Calculations with PBEsol in VASP 6.6.1 provided the surface energy, work function and density of states near the Fermi level of 11 films with (100) faces, which are listed in the table below.

```
crystal          crystal structure    film  surface energy (J/m²)  work function (eV)  DOS within 0.2 eV of the Fermi level (states/eV per atom)
Ga3Ir(100)                P4_2/mnm  16.2 Å                    1.6                4.78                                                       0.33
Tl2NiSnTe4(100)              I-42m   8.4 Å                    0.3                4.74                                                       0.77
Ta3Ga2(100)                 P4/mbm   3.4 Å                    2.8                4.52                                                       0.99
HfSi2(100)                    Cmcm   3.7 Å                    2.2                4.49                                                       0.80
Ru2SiC(100)                   P2_1  13.2 Å                    2.2                4.45                                                       0.47
TiSi2(100)                    Cmcm   3.5 Å                    2.4                4.44                                                       1.23
LaAl3Au(100)                  I4mm   4.4 Å                    1.4                4.16                                                       0.61
CaNi2Ge2(100)               I4/mmm   4.0 Å                    1.3                4.00                                                       0.69
CsZr2As2(100)               I4/mmm   4.5 Å                    1.0                3.14                                                       1.31
ZrSi(100)                     Pnma   6.9 Å                    2.6                2.78                                                       0.56
La2Sb(100)                  I4/mmm   4.6 Å                    0.9                2.75                                                       1.83
```

Among these crystals, Ta3Ga2(100) has the highest surface energy, at 2.8 J/m², and Tl2NiSnTe4(100) the lowest, at 0.3 J/m². No clear trend connects the surface energy with the density of states near the Fermi level among these crystals. Splitting the table by whether the crystals contain silicon gives a mean surface energy of 2.4 J/m² for those 4 and 1.3 J/m² for the rest.